**Calculated mean nearest-neighbour distance, net spin moment per atom and density for crystals that contain dysprosium**

The rows hold 7 crystals that contain dysprosium. Their mean nearest-neighbour distance, net spin moment per atom and density are calculated values, obtained with r2SCAN in the unnamed plane-wave code. Mean atomic mass comes from the formula alone, not from the calculations.

```
crystal                mean nearest-neighbour distance (Å)  net moment per atom (μB)  mean atomic mass (u)  density (g/cm³)
DyAl (CsCl type)                                     3.121                     2.420                 94.74            6.724
DyNiSb (half-Heusler)                                2.739                     1.659                114.32            9.003
DyAl2 (cubic Laves)                                  2.941                     1.639                 72.15            5.911
DyPtBi (half-Heusler)                                2.908                     1.632                188.85           12.424
DyAgO2 (I4_1/amd)                                    2.295                     1.252                 75.59            8.743
DyPt2Si2 (P4/nmm)                                    2.571                     0.933                121.77           11.695
DyTaO4 (P2/c)                                        1.976                     0.833                 67.91            9.134
```

Net spin moment per atom and mean nearest-neighbour distance go together, as a rule. A larger net spin moment per atom mostly comes with a larger mean nearest-neighbour distance. One exception is DyNiSb. Its net spin moment per atom is larger than that of DyAl2, 1.659 μB against 1.639 μB. Yet its mean nearest-neighbour distance is smaller, 2.739 Å against 2.941 Å. No crystal in the table exceeds DyAl in net spin moment per atom, at 2.420 μB. None falls below DyTaO4, at 0.833 μB.